## Computed isotopically pure lattice thermal conductivity at 300 K and mean nearest-neighbour distance for a set of crystals of space group I-4m2

The table below lists the isotopically pure lattice thermal conductivity at 300 K and mean nearest-neighbour distance of 10 crystals of space group I-4m2, all calculated with PET-OMAD-S in UPET.

| crystal | lattice thermal conductivity at 300 K, single isotopes (W/(m K)) | mean nearest-neighbour distance (Å) |
|---|---|---|
| AlGa4P5 | 43.9 | 2.357 |
| MgZn2S3 | 16.6 | 2.347 |
| Al2InAsP2 | 23.5 | 2.422 |
| AlGa2AsP2 | 25.2 | 2.381 |
| Al2BP3 | 48.9 | 2.198 |
| MgCd2S3 | 9.0 | 2.485 |
| AlGa4N5 | 107.9 | 1.932 |
| MgHg2S3 | 1.3 | 2.494 |
| KLiMgTe2 | 0.9 | 2.992 |
| Ga2InN3 | 82.6 | 1.992 |

- In most rows, mean nearest-neighbour distance and isotopically pure lattice thermal conductivity at 300 K pull in opposite directions: a larger mean nearest-neighbour distance usually comes with a lower isotopically pure lattice thermal conductivity at 300 K.
- AlGa2AsP2 and MgZn2S3 do not fit the pattern. The mean nearest-neighbour distance of AlGa2AsP2, 2.381 Å, is larger than that of MgZn2S3, 2.347 Å, but its isotopically pure lattice thermal conductivity at 300 K is higher: 25.2 W/(m K) versus 16.6 W/(m K).
- Down a group, the isotopically pure lattice thermal conductivity at 300 K declines at each step in this series: MgZn2S3 16.6 W/(m K), MgCd2S3 9.0 W/(m K), MgHg2S3 1.3 W/(m K).
- KLiMgTe2 has the lowest isotopically pure lattice thermal conductivity at 300 K in the set, 0.9 W/(m K), while that of AlGa4N5 is the highest, at 107.9 W/(m K).